# Point defects in crystals that contain nitrogen: maximum gap near the Fermi level and maximum atomic spin moment

For 9 point defects in crystals that contain nitrogen, the maximum gap near the Fermi level and maximum atomic spin moment were calculated with PBEsol, using Quantum ESPRESSO 7.5, and are listed in the table.

```
crystal,crystal structure,defect,max. gap near the Fermi level (eV),max. spin moment of an atom (μB)
GaAlN2,P3m1,"Ga interstitial, cell of 37 atoms",1.2,0.052
ScAl3Ga4N8,Pm,"N vacancy (site 1 of 8), cell of 31 atoms",1.0,0.068
SiGeN2O,Cm,"Sb-doped, cell of 30 atoms",1.5,0.151
AlN,wurtzite,"6.25% Pb, +1% biaxial strain in the (0001) plane",2.0,0.166
ScAlIn2N4,C2/m,"N interstitial, cell of 33 atoms",0.9,0.170
GaInN2,P-4m2,"N interstitial, cell of 33 atoms",0.4,0.209
Al5GaN6,P31m,"N interstitial, cell of 37 atoms",1.7,0.288
Mg2SiGeN4,P2_1,"C-doped, cell of 32 atoms",2.5,0.387
Al2Ga3InN6,Cm,"Al vacancy (site 2 of 2), cell of 35 atoms",1.1,0.469
```

Of all entries, the Ga interstitial in GaAlN2 shows the smallest maximum atomic spin moment, 0.052 μB, while the Al vacancy in Al2Ga3InN6 shows the largest, 0.469 μB. In this table, the maximum atomic spin moment and the maximum gap near the Fermi level show no clear relation to each other.